For 11 crystals of space group R-3m we calculated the Drude plasma energy and basal-plane product of resistivity and mean free path with PBE, using GPAW, and the results are collected in the table below.

\begin{tabular}{lrr}
\hline
crystal & Drude plasma energy (eV) & basal-plane product of resistivity and mean free path (×10⁻¹⁶ Ω m²) \\
\hline
RuMo & 8.49 & 4.2 \\
IrMo & 8.20 & 4.8 \\
CoIr & 7.70 & 4.2 \\
HfTaC2 & 6.21 & 10.5 \\
TiTaC2 & 6.09 & 9.7 \\
ZrTaC2 & 6.04 & 10.8 \\
Li3Ga2 & 5.56 & 14.3 \\
Li3Al2 & 5.26 & 15.8 \\
TaMoSi2 & 4.94 & 8.2 \\
TiTaSi2 & 4.36 & 11.6 \\
HfNbGe2 & 3.84 & 14.3 \\
\hline
\end{tabular}

On the whole, crystals with a larger basal-plane product of resistivity and mean free path tend to have a lower Drude plasma energy, although the trend is not without exceptions. ZrTaC2 and TaMoSi2 go against this tendency: with a basal-plane product of resistivity and mean free path of 10.8 ×10⁻¹⁶ Ω m², ZrTaC2 exceeds TaMoSi2 (8.2 ×10⁻¹⁶ Ω m²) in this respect, yet its Drude plasma energy, 6.04 eV, is higher than that of TaMoSi2, 4.94 eV. Li3Al2 and TiTaSi2 also go against the tendency: Li3Al2 has the larger basal-plane product of resistivity and mean free path (15.8 ×10⁻¹⁶ Ω m² against 11.6 ×10⁻¹⁶ Ω m²), yet its Drude plasma energy is higher than that of TiTaSi2 (5.26 eV against 4.36 eV). Going down the group in the series TiTaC2 6.09 eV, ZrTaC2 6.04 eV, HfTaC2 6.21 eV, the Drude plasma energy does not change in one direction throughout. At one end of the range sits RuMo, whose Drude plasma energy is 8.49 eV, and at the other end sits HfNbGe2, with 3.84 eV.